**Results for crystals of space group Cm: density and volume per atom**

Below you will find density and volume per atom of 11 crystals of space group Cm. The numbers come from PET-OMat-S calculations run in UPET. Mean atomic mass is listed for reference only. It comes from the formula, not from the calculations.

| crystal | mean atomic mass (u) | density (g/cm³) | volume per atom (Å³) |
|---|---|---|---|
| AlGa3SbAs2P | 67.3 | 4.6 | 24.50 |
| AlGaIn4As5P | 80.1 | 4.9 | 27.01 |
| Cd3Te2S | 104.1 | 5.3 | 32.70 |
| Sn2Sb2Se5 | 97.3 | 5.5 | 29.33 |
| GeSn2TeSe3 | 96.4 | 5.7 | 27.88 |
| Ge6SnPbTe8 | 111.4 | 6.2 | 30.00 |
| Zn3Hg2Te3Se2 | 113.8 | 6.3 | 29.99 |
| PtGeSb2TeSe4 | 106.1 | 6.6 | 26.66 |
| Zr7HfC5N3 | 57.4 | 7.5 | 12.64 |
| WSiC2 | 59.0 | 8.3 | 11.77 |
| Ni3Sn3Sb | 93.4 | 8.5 | 18.29 |

Sorting by mean atomic mass mostly sorts by volume per atom as well: crystals with a higher mean atomic mass generally show a larger volume per atom. Zn3Hg2Te3Se2 and Cd3Te2S are a case where it does not hold. Zn3Hg2Te3Se2 has 113.8 u for mean atomic mass and Cd3Te2S has 104.1 u, yet the volume per atom of Zn3Hg2Te3Se2 is smaller, at 29.99 Å³ against 32.70 Å³. Cd3Te2S comes out on top for volume per atom with 32.70 Å³, while WSiC2 sits at the bottom with 11.77 Å³. Taking the 5 crystals that contain tellurium as one group, their mean volume per atom is 29.45 Å³, while the rest of the table averages 20.59 Å³.